**Computed formation energies for a set of crystals that contain tin**

For 10 crystals that contain tin, the formation energies were calculated with r2SCAN. The program used was GPAW. The table below shows the results. The mean atomic mass in the table is not a result of the calculations. It follows directly from the chemical formula.

```
crystal	structure	mean atomic mass (u)	formation energy (eV/atom)
CsTl3Sn2Cl12	P-4m2	78.27	-1.3796
Ni2Cu3Pd4Sn3	P3m1	90.82	-0.2014
CuAg2Sn	Pmn2_1	99.50	0.0805
Ni2Cu3Au4Sn3	P3m1	121.00	0.0609
GeSn3Pb4	Cm	157.19	0.1338
BeSn2PbAs4	I-4	94.17	-0.0173
InAg9AuSn	P4mm	116.78	-0.0188
CdSnAsP	I2_12_12_1	84.25	-0.1920
TiSnS4	P-4m2	49.14	-0.9858
GeSn4PbS6	C2/m	78.92	-0.4105
```

The highest formation energy in the table belongs to GeSn3Pb4 (0.1338 eV/atom), and the lowest to CsTl3Sn2Cl12 (−1.3796 eV/atom). In general, the formation energy is higher where the mean atomic mass is higher, although there are exceptions. CsTl3Sn2Cl12 and TiSnS4 do not follow this tendency. CsTl3Sn2Cl12 has the higher mean atomic mass (78.27 u against 49.14 u), but its formation energy is lower (−1.3796 eV/atom against −0.9858 eV/atom). Although CsTl3Sn2Cl12 and GeSn4PbS6 are almost equal in mean atomic mass (78.27 u, 78.92 u), they differ clearly in formation energy (−1.3796 eV/atom, −0.4105 eV/atom).